For 9 crystals that contain potassium, the heat capacity at 300 K, isotopically pure lattice thermal conductivity at 300 K and band gap were calculated with PBEsol using VASP, and the values are given below.

```
crystal,structure,isobaric heat capacity at 300 K (J/(K·mol of atoms)),"lattice thermal conductivity at 300 K, single isotopes (W/(m K))",band gap (eV)
K2PtC2,P-3m1,21.05,8.21,0.86
K4ZnP2,R-3m,24.52,1.28,0.99
KYTe2,R-3m,24.90,2.91,1.13
K4BeP2,R-3m,23.54,1.32,1.16
KMgSb,P4/nmm,24.52,3.32,1.30
KMgP,P4/nmm,23.53,4.23,1.74
K2PtCl4,P4/mmm,24.91,0.58,1.82
KLaS2,R-3m,24.14,3.64,2.54
KLaO2,R-3m,22.89,4.82,3.75
```

- Where the heat capacity at 300 K is higher, the isotopically pure lattice thermal conductivity at 300 K is mostly lower.
- Against the trend, a higher heat capacity at 300 K is found for KMgSb than for K4BeP2 (24.52 J/(K·mol of atoms) and 23.54 J/(K·mol of atoms)), whereas the isotopically pure lattice thermal conductivity at 300 K of KMgSb is higher: 3.32 W/(m K), compared with 1.32 W/(m K).
- The highest heat capacity at 300 K in the table is found for K2PtCl4 (24.91 J/(K·mol of atoms)), the lowest for K2PtC2 (21.05 J/(K·mol of atoms)).